The table below lists the Drude plasma energy, lattice parameter a, density of states at the Fermi level and elastic constant C11 of 7 crystals with the rock-salt structure, all calculated with PBEsol in Quantum ESPRESSO.

| crystal | Drude plasma energy (eV) | a (Å) | DOS at the Fermi level (states/eV per atom) | C11 (GPa) |
|---|---|---|---|---|
| ScSb | 3.07 | 5.80 | 0.176 | 168.4 |
| ScAs | 3.15 | 5.41 | 0.131 | 216.1 |
| ScP | 3.25 | 5.25 | 0.126 | 243.3 |
| ZrC | 3.21 | 4.67 | 0.150 | 499.4 |
| HfC | 3.55 | 4.61 | 0.149 | 545.0 |
| TaN | 10.94 | 4.37 | 0.409 | 789.8 |
| TiC | 3.58 | 4.29 | 0.153 | 559.0 |

The highest elastic constant C11 we found belongs to TaN, at 789.8 GPa. The lowest belongs to ScSb, at 168.4 GPa. Crystals with a higher Drude plasma energy mostly also have a higher elastic constant C11. One case that goes against this is ScP compared with ZrC. With a Drude plasma energy of 3.25 eV against 3.21 eV, ScP has the higher Drude plasma energy, but its elastic constant C11 of 243.3 GPa is lower than the 499.4 GPa of ZrC. Although ScP and ZrC are very close in Drude plasma energy, at 3.25 eV and 3.21 eV, their elastic constants C11 of 243.3 GPa and 499.4 GPa are far apart.